Density, volume per atom and band gap across crystals that contain bismuth

The table lists the density, volume per atom and band gap of 7 crystals that contain bismuth, calculated with r2SCAN+D3(BJ) in VASP. The formula alone fixes the mean atomic mass, so it is not a calculated result.

```
crystal      structure  density (g/cm³)  mean atomic mass (u)  volume per atom (Å³)  band gap (eV)
MnBi2Te4          R-3m              7.3                 140.5                 31.84           0.84
Bi5SbTe7Se2       P3m1              7.4                 147.9                 33.15           0.23
TlBi2           P6/mmm             11.0                 207.4                 31.42           0.00
BiSBr             Pnma              6.5                 107.0                 27.46           2.31
InBiTe3             Cm              7.1                 141.3                 33.19           0.32
Bi4Te4SO          P2/m              7.8                 139.4                 29.67           0.58
Bi2Sb2Te3S3         Cm              6.5                 114.0                 29.22           0.53
```

- Crystals with a higher mean atomic mass mostly have a larger volume per atom as well.
- TlBi2 breaks the pattern relative to InBiTe3. Its mean atomic mass is higher (207.4 u against 141.3 u), and still its volume per atom is smaller (31.42 Å³ against 33.19 Å³).
- The 3 crystals that contain sulfur have a mean volume per atom of 28.78 Å³, the others one of 32.40 Å³.
- BiSBr shows the smallest volume per atom, 27.46 Å³, and InBiTe3 the largest, 33.19 Å³.

Calculations of this kind do not show whether all of these crystals can be made, and some of them exist only on paper.